We report here the minimum optical phonon frequency, volume per atom and elastic constant C11 of 9 crystals of space group P-3m1, as calculated at the MACE-MPA-0 level in MACE. The mean atomic mass given in the table is derived from the composition alone and is not a result of the calculations.

| crystal | min. optical phonon at Γ (cm⁻¹) | volume per atom (Å³) | C11 (GPa) | mean atomic mass (u) |
|---|---|---|---|---|
| Hf2CN4 | 106.1 | 12.245 | 223 | 60.72 |
| Co2PtSi6 | 61.0 | 14.056 | 246 | 53.50 |
| VMo3N4 | 113.0 | 9.726 | 625 | 49.35 |
| MnZnTe2 | 49.4 | 24.546 | 66 | 93.88 |
| HfTa2CN2 | 70.4 | 11.205 | 482 | 96.74 |
| ZnCu2O3 | −155.7 | 9.817 | 188 | 40.08 |
| MgSnPb4Te6 | 24.5 | 33.497 | 62 | 144.78 |
| Zr4Al2CO | 66.8 | 16.793 | 212 | 55.86 |
| AlGa3Au4O8 | 25.4 | 12.334 | 202 | 72.00 |

In general, the elastic constant C11 tends to be higher where the minimum optical phonon frequency is higher. The comparison of Hf2CN4 with Co2PtSi6 runs counter to this trend. Although Hf2CN4 has the higher minimum optical phonon frequency of the two (106.1 cm⁻¹ against 61.0 cm⁻¹), its elastic constant C11 is lower (223 GPa against 246 GPa).

A negative frequency in this table should be read as an imaginary one, and any such mode indicates that the structure is unstable in the form considered. It should be borne in mind that some of these crystals are purely hypothetical, and calculations of this type do not reveal which of them can be made.